## Table of density, mean nearest-neighbour distance, formation energy and density of states near the Fermi level: crystals that contain zirconium

We ran PBE calculations in VASP 6.6.1 for 10 crystals that contain zirconium, and the table shows the resulting density, mean nearest-neighbour distance, formation energy and density of states near the Fermi level. These calculations cover properties, not whether a crystal can be made, and some of the crystals listed are purely hypothetical.

\begin{tabular}{lrrrr}
\hline
crystal & density (g/cm³) & mean nearest-neighbour distance (Å) & formation energy (eV/atom) & DOS within 0.2 eV of the Fermi level (states/eV per atom) \\
\hline
ZrCd (P4/nmm) & 7.610 & 3.1164 & -0.120 & 0.730 \\
ZrGa8 (I4/mmm) & 6.548 & 2.9004 & -0.078 & 0.571 \\
ZrSnSe4 (P-4m2) & 5.633 & 2.6867 & -0.641 & 0.209 \\
ZrTi3Si2Ge2 (Pmm2) & 5.506 & 2.6446 & -0.481 & 0.497 \\
ZrTi2Si2Ge (Cmmm) & 5.340 & 2.6269 & -0.499 & 0.569 \\
ZrTiSi2 (Pmmn) & 4.851 & 2.6266 & -0.563 & 0.432 \\
ZrPdSi2 (Pmn2\_1) & 6.628 & 2.5857 & -0.643 & 0.285 \\
Zr2AlN (P6\_3/mmc) & 5.616 & 2.4506 & -1.119 & 0.390 \\
ZrNb2C (P6\_3/mmc) & 7.298 & 2.4289 & -0.330 & 1.052 \\
ZrSi2Ge2C (P3m1) & 5.011 & 2.2265 & 0.153 & 0.472 \\
\hline
\end{tabular}

Of all entries, Zr2AlN has the lowest formation energy and ZrSi2Ge2C the highest, at -1.119 eV/atom and 0.153 eV/atom respectively. On the whole, density of states near the Fermi level and formation energy rise together here: a higher density of states near the Fermi level usually comes with a higher formation energy. One exception is ZrNb2C. Its density of states near the Fermi level is higher than that of ZrSi2Ge2C (1.052 states/eV per atom against 0.472 states/eV per atom), yet its formation energy is lower (-0.330 eV/atom against 0.153 eV/atom). Zr2AlN and ZrSnSe4 also go against the tendency: Zr2AlN has the higher density of states near the Fermi level of the two (0.390 states/eV per atom against 0.209 states/eV per atom), yet its formation energy is lower (-1.119 eV/atom against -0.641 eV/atom).